Band gaps across crystals that contain indium

Calculations with HSE06@PBE in GPAW gave the band gaps listed here. The table holds 8 crystals that contain indium. Before these calculations, the structures had been relaxed with r2SCAN. The mean atomic mass is not a calculated result. It follows from the formula.

| crystal | mean atomic mass (u) | band gap (eV) |
|---|---|---|
| Ga3InAs4 (I-42m) | 78.0 | 0.85 |
| Al2In2As3P (Pm) | 67.4 | 1.41 |
| AlGaIn4N6 (Cm) | 53.3 | 1.62 |
| ZnIn4CdS8 (F-43m) | 63.8 | 2.07 |
| CsRbIn2Cl6 (F-43m) | 66.1 | 2.11 |
| AlInP2 (Cm) | 50.9 | 2.28 |
| AlGaIn2O6 (Cm) | 42.2 | 3.38 |
| TaInO4 (P2/c) | 60.0 | 5.43 |

There is a tendency here. A larger band gap mostly means a lower mean atomic mass. CsRbIn2Cl6 and AlGaIn4N6 are one exception. The band gap of CsRbIn2Cl6 is larger (2.11 eV against 1.62 eV). But its mean atomic mass is higher (66.1 u against 53.3 u). The band gap ranges from 0.85 eV for Ga3InAs4 to 5.43 eV for TaInO4.